# Work function and density of states near the Fermi level of films with (010) faces

This table holds calculated values of work function and density of states near the Fermi level for 9 films with (010) faces. The calculations used RPBE and were run in GPAW 26.7.0. The crystal structures had been relaxed with PBEsol before these calculations.

```
crystal       crystal structure                    film  work function (eV)  DOS within 0.2 eV of the Fermi level (states/eV per atom)
LiB2C4(010)                Amm2                   7.9 Å               5.759                                                        0.5
TiIrO4(010)                Cmmm                   9.7 Å               5.731                                                        0.5
InPt4Sb(010)               C2/m                   4.0 Å               4.614                                                        0.5
TiSi2(010)                 Fddd                  10.2 Å               4.507                                                        0.5
CoB(010)                      –  11 Å, B at the surface               4.893                                                        0.5
TiWSi4(010)                Amm2                   5.0 Å               4.559                                                        0.5
Nb2AsP(010)                Imm2                   6.8 Å               4.476                                                        0.6
WMo(010)                   Cmmm                   8.9 Å               4.546                                                        0.8
WMoSi4(010)                Cmmm                   3.9 Å               4.354                                                        1.1
```

In most pairs of crystals, the one with the larger work function has the lower density of states near the Fermi level. WMo(010) and TiSi2(010) go against this tendency. WMo(010) has the larger work function (4.546 eV against 4.507 eV), yet its density of states near the Fermi level, 0.8 states/eV per atom, is higher than that of TiSi2(010), 0.5 states/eV per atom. No crystal in the table exceeds the work function of LiB2C4(010), and none falls below that of WMoSi4(010).